**Calculated mean nearest-neighbour distance and Debye temperature of crystals that contain scandium**

The table lists the mean nearest-neighbour distance and Debye temperature of 15 crystals that contain scandium, calculated with r2SCAN+D3(BJ) in the unnamed code. The mean atomic mass follows from the formula alone and does not come from the calculations. Whether every one of these crystals can actually be made is not something these calculations reveal. Some are known only on paper.

| crystal | structure | mean atomic mass (u) | mean nearest-neighbour distance (Å) | elastic Debye temperature (K) |
|---|---|---|---|---|
| Sc3Ga2InN6 | R3 | 39 | 2.008 | 485 |
| ScInCu2O4 | P-3m1 | 44 | 1.899 | 399 |
| ScInN2 | P3m1 | 47 | 2.112 | 419 |
| Sc4AlGaN6 | C2/m | 30 | 2.133 | 853 |
| Sc4C3N | Pm-3m | 29 | 2.307 | 708 |
| ScN | rock salt | 29 | 2.240 | 925 |
| Sc2CN | P4/mmm | 29 | 2.281 | 787 |
| YScAlN3 | P3m1 | 34 | 2.211 | 744 |
| ScGa2N3 | Cm | 38 | 1.961 | 548 |
| ScGaAu2O4 | P-3m1 | 72 | 2.045 | 333 |
| Sc2GaN3 | Immm | 34 | 2.164 | 772 |
| ScGaIn2O6 | R3 | 44 | 2.025 | 519 |
| ScGaN2 | P3m1 | 36 | 1.980 | 524 |
| Sc2ZnO4 | spinel | 31 | 2.038 | 623 |
| ScAlGa4N6 | Cm | 36 | 1.932 | 615 |

The Debye temperature ranges from 333 K for ScGaAu2O4 to 925 K for ScN. Crystals with a higher Debye temperature tend to have a lower mean atomic mass. One counterexample is Sc4AlGaN6, whose Debye temperature of 853 K is higher than that of Sc4C3N (708 K), although its mean atomic mass, 30 u, is higher than the 29 u of Sc4C3N. Of the crystals listed, 4 contain indium. Their mean Debye temperature is 456 K, while that of the others is 676 K.